## Results for mercury-doped crystals: change in volume per atom, maximum atomic spin moment and distance to the site's neighbours

The table covers 8 mercury-doped crystals. Its columns give the change in volume per atom, maximum atomic spin moment and distance to the site's neighbours. Every value comes from a calculation with r2SCAN in the unnamed code.

<table>
<tr><th>crystal</th><th>crystal structure</th><th>defect</th><th>change in volume (%)</th><th>max. spin moment of an atom (μB)</th><th>mean distance to neighbours (Å)</th></tr>
<tr><td>LiNbO3</td><td>R-3</td><td>Hg-doped, cell of 40 atoms</td><td>5.19</td><td>0.22</td><td>2.45</td></tr>
<tr><td>Na2H6SeSO10</td><td>P1</td><td>Hg-doped, cell of 40 atoms</td><td>4.72</td><td>0.26</td><td>2.67</td></tr>
<tr><td>Ga2S3</td><td>Cc</td><td>Hg-doped, cell of 40 atoms</td><td>0.96</td><td>0.35</td><td>2.53</td></tr>
<tr><td>LaAlO3</td><td>R-3c</td><td>Hg-doped, cell of 70 atoms</td><td>2.98</td><td>0.25</td><td>2.15</td></tr>
<tr><td>EuAl2GaAs</td><td>P3m1</td><td>Hg-doped, cell of 30 atoms</td><td>1.41</td><td>6.79</td><td>2.95</td></tr>
<tr><td>MnAlGe</td><td>P4/nmm</td><td>Hg-doped, cell of 24 atoms</td><td>2.10</td><td>2.74</td><td>2.77</td></tr>
<tr><td>Al2O3</td><td>R-3c</td><td>Hg-doped, cell of 70 atoms</td><td>2.21</td><td>0.21</td><td>2.19</td></tr>
<tr><td>InCuO2</td><td>R-3m</td><td>Hg-doped, cell of 28 atoms</td><td>1.70</td><td>0.13</td><td>2.38</td></tr>
</table>

Hg-doped EuAl2GaAs has the largest maximum atomic spin moment in the table, at 6.79 μB. Hg-doped InCuO2 has the smallest, at 0.13 μB. In most pairs of crystals, the one with the larger maximum atomic spin moment also has the larger distance to the site's neighbours.

Hg-doped LaAlO3 and Hg-doped InCuO2 break the tendency. With 0.25 μB, the maximum atomic spin moment of Hg-doped LaAlO3 is larger than the 0.13 μB of Hg-doped InCuO2. Its distance to the site's neighbours, 2.15 Å, is smaller than the 2.38 Å of Hg-doped InCuO2. The crystals that contain oxygen number 5. They have a mean maximum atomic spin moment of 0.21 μB. For the rest it is 3.29 μB.